Quantum ESPRESSO 7.5 calculations at the PBEsol level provide the change in volume per atom and maximum gap near the Fermi level listed here for 11 point defects in crystals that contain chlorine.

| crystal | crystal structure | defect | change in volume (%) | max. gap near the Fermi level (eV) |
|---|---|---|---|---|
| LiCl | R-3m | 3.7% S, +1% biaxial strain in the (111) plane | -0.5 | 5.0 |
| RbK2Cl3 | I4/mmm | Br-doped, cell of 30 atoms | 1.2 | 4.9 |
| Cs2ClF | R-3m | Sr-doped, −1.2% biaxial strain in the (0001) plane, cell of 28 atoms | -1.4 | 4.8 |
| KCl | CsCl type | Se-doped, cell of 32 atoms | 1.3 | 3.8 |
| RbCl | Cmmm | S-doped, −1.2% biaxial strain in the (110) plane, cell of 32 atoms | 0.8 | 3.6 |
| K6BrCl5 | C2/m | 20% S | 1.1 | 3.5 |
| PbClF | P4/nmm | I-doped, cell of 24 atoms | 3.7 | 2.9 |
| Cs4IClF2 | P4/m | Te-doped, cell of 32 atoms | 4.0 | 2.7 |
| Li5NCl2 | R-3m | O-doped, cell of 32 atoms | 0.2 | 2.2 |
| Rb2PdCl6 | Fm-3m | K-doped, cell of 36 atoms | -0.8 | 1.1 |
| IClO | R-3 | N-doped, cell of 36 atoms | -0.3 | 0.9 |

The largest maximum gap near the Fermi level in the table belongs to LiCl with 3.7% S (5.0 eV), the smallest to N-doped IClO (0.9 eV). In these data, maximum gap near the Fermi level and change in volume per atom do not appear to be related in any clear way.